Ionisation energy, minimum direct gap and electron affinity of films with (001) faces: calculated values

Please find below the ionisation energy, minimum direct gap and electron affinity of 6 films with (001) faces, which I calculated with HSE06@PBE in GPAW 26.7.0. Before these calculations, the structures were relaxed with PBE.

| crystal | crystal structure | film | ionisation energy (eV) | minimum direct gap (eV) | electron affinity (eV) |
|---|---|---|---|---|---|
| YN(001) | rock salt | 7.4 Å | 3.9 | 1.48 | 2.43 |
| SnO2(001) | rutile | 4.9 Å | 7.6 | 2.10 | 5.80 |
| CsGaS2(001) | C2/c | 13.8 Å | 6.0 | 3.68 | 2.32 |
| CaMgH4(001) | P2_1/m | 12.0 Å | 5.5 | 4.54 | 1.62 |
| PbF2(001) | Pnma | 3.9 Å | 7.8 | 5.78 | 2.17 |
| Na2SO4(001) | Fddd | 9.4 Å | 8.3 | 6.41 | 1.92 |

Crystals with a higher ionisation energy tend, on the whole, to have a larger minimum direct gap as well. This does not hold for SnO2(001) and CaMgH4(001). The ionisation energy of SnO2(001) is higher, at 7.6 eV against 5.5 eV, but its minimum direct gap is smaller, at 2.10 eV against 4.54 eV. In the table, Na2SO4(001) has the highest ionisation energy and YN(001) the lowest ionisation energy, with values of 8.3 eV and 3.9 eV respectively.